Results for crystals of two elements: density, band gap, formation energy and volume per atom

Listed below are 19 crystals of two elements with their density, band gap, formation energy and volume per atom, as obtained from r2SCAN+D4 calculations in the unnamed code.

| crystal | structure | density (g/cm³) | band gap (eV) | formation energy (eV/atom) | volume per atom (Å³) |
|---|---|---|---|---|---|
| Si3N4 | P31c | 3.207 | 5.4 | -1.34 | 10.38 |
| SiC | R3m | 3.244 | 2.4 | -0.37 | 10.26 |
| CdCl2 | R-3m | 4.045 | 4.2 | -1.42 | 25.09 |
| Si3N4 | Fd-3m | 4.063 | 4.1 | -1.21 | 8.19 |
| ZnS | R3m | 4.178 | 2.8 | -1.04 | 19.36 |
| ZnS | zinc blende | 4.179 | 2.8 | -1.04 | 19.36 |
| In2S3 | R-3c | 4.901 | 1.1 | -0.83 | 22.08 |
| GaSe | R3m | 5.008 | 1.5 | -0.68 | 24.65 |
| CdTe | wurtzite | 5.722 | 1.3 | -0.54 | 34.82 |
| InSe | Pnnm | 6.011 | 1.1 | -0.65 | 26.77 |
| GaN | zinc blende | 6.173 | 2.2 | -0.71 | 11.26 |
| GaN | wurtzite | 6.175 | 2.4 | -0.72 | 11.26 |
| Cd3As2 | Pn-3m | 6.309 | 0.0 | 0.01 | 25.64 |
| Ga2O3 | Cmcm | 6.821 | 2.4 | -1.87 | 9.13 |
| LaO2 | I4/mmm | 6.987 | 0.0 | -2.67 | 13.54 |
| In2O3 | Ia-3 | 7.084 | 1.7 | -1.90 | 13.02 |
| GaN | WC type | 7.107 | 0.0 | 0.29 | 9.78 |
| In2O3 | P-3m1 | 7.530 | 1.3 | -1.74 | 12.24 |
| In2O3 | C2/m | 7.584 | 1.2 | -1.81 | 12.16 |

- Si3N4 (P31c) and SiC have nearly the same density (3.207 g/cm³ and 3.244 g/cm³), but clearly different values of the band gap (5.4 eV and 2.4 eV).
- The band gap and the density largely run in opposite directions: the higher the density, the smaller the band gap in most cases.
- One deviation is found for Ga2O3 and In2S3. The density is 6.821 g/cm³ for Ga2O3 and 4.901 g/cm³ for In2S3, while the band gap is 2.4 eV and 1.1 eV, so the band gap of Ga2O3 is larger despite its higher density.
- Likewise, a higher density is obtained for In2O3 (Ia-3) than for InSe (7.084 g/cm³ against 6.011 g/cm³), while the band gap of In2O3 (Ia-3), at 1.7 eV, is larger than the 1.1 eV computed for InSe.
- The 3 crystals that contain silicon have a mean band gap of 4.0 eV, the remaining ones a mean of 1.6 eV.